This table covers maximum shift of a host atom and density of states near the Fermi level for 11 nitrogen interstitials. The numbers come from calculations. They were run in the unnamed plane-wave code with r2SCAN.

```
crystal,crystal structure,defect,max. shift of a host atom (Å),DOS within 0.4 eV of the Fermi level (states/eV per atom)
In4Te3,R-3m,"N interstitial, cell of 29 atoms",0.810,0.38
ZrTi4N5,R-3m,"N interstitial, cell of 41 atoms",0.651,0.37
NbVN2,Pmm2,"N interstitial, cell of 33 atoms",0.634,0.17
Nb15In,Pm-3m,"N interstitial, cell of 33 atoms",0.412,0.98
YbC6,P6_3/mmc,"N interstitial, cell of 57 atoms",0.387,0.34
Mo,bcc,"N interstitial, cell of 33 atoms",0.354,0.65
ZrSi2,Fddd,"N interstitial, cell of 37 atoms",0.271,0.30
ThGa,Pnma,"N interstitial, cell of 33 atoms",0.182,0.76
Ta4Nb4CN3,P3m1,"N interstitial, cell of 49 atoms",0.138,0.42
Rh,fcc,"N interstitial, cell of 28 atoms",0.101,1.32
Hf3N2,R-3m,"N interstitial, cell of 36 atoms",0.076,0.26
```

The maximum shift of a host atom and the density of states near the Fermi level show no clear relation in this table. The top value of the maximum shift of a host atom belongs to the N interstitial in In4Te3: 0.810 Å. The bottom value belongs to the N interstitial in Hf3N2: 0.076 Å.